The table below lists the density, elastic constant C13, elastic constant C11 and Poisson's ratio of 13 crystals that contain oxygen, as calculated with MACE-MPA-0 in MACE. Whether every one of these crystals can be prepared is not shown by calculations of this kind, and some exist only on paper.

| crystal | structure | density (g/cm³) | C13 (GPa) | C11 (GPa) | Poisson's ratio |
|---|---|---|---|---|---|
| Ba4Sn5PbO15 | P4/mmm | 7.27 | 79 | 244.9 | 0.25 |
| LaCeO3 | P3m1 | 6.83 | 72 | 163.8 | 0.38 |
| HfSiO4 | I4_1/amd | 6.81 | 142 | 391.1 | 0.29 |
| Mg2HfSnO6 | R3 | 6.24 | 83 | 273.2 | 0.28 |
| LaLuScAlO6 | R3 | 6.19 | 59 | 262.1 | 0.28 |
| Li2TaAsO6 | R3 | 6.10 | 96 | 275.1 | 0.20 |
| Ga2CdO4 | R3m | 6.00 | 65 | 203.7 | 0.36 |
| Sc2Ga3In3O12 | R3 | 5.95 | 98 | 278.6 | 0.32 |
| LaYH2O2 | P4/nmm | 5.17 | 69 | 182.1 | 0.27 |
| Ti2GaCuO6 | R3 | 5.11 | 104 | 307.2 | 0.35 |
| Ti2MnCdO6 | R3 | 5.07 | 103 | 283.6 | 0.35 |
| Li8IrO6 | P6_3cm | 3.79 | 49 | 114.5 | 0.30 |
| Li2ZrSiO5 | P4/nmm | 3.50 | 94 | 230.8 | 0.28 |

A comparison of density and Poisson's ratio across the table reveals no clear trend. For the 3 entries that contain gallium, the mean Poisson's ratio amounts to 0.34, as against 0.29 for the remainder. Li2TaAsO6 and Ga2CdO4 show that a similar density need not imply a similar Poisson's ratio: their densities are 6.10 g/cm³ and 6.00 g/cm³, their Poisson's ratios 0.20 and 0.36.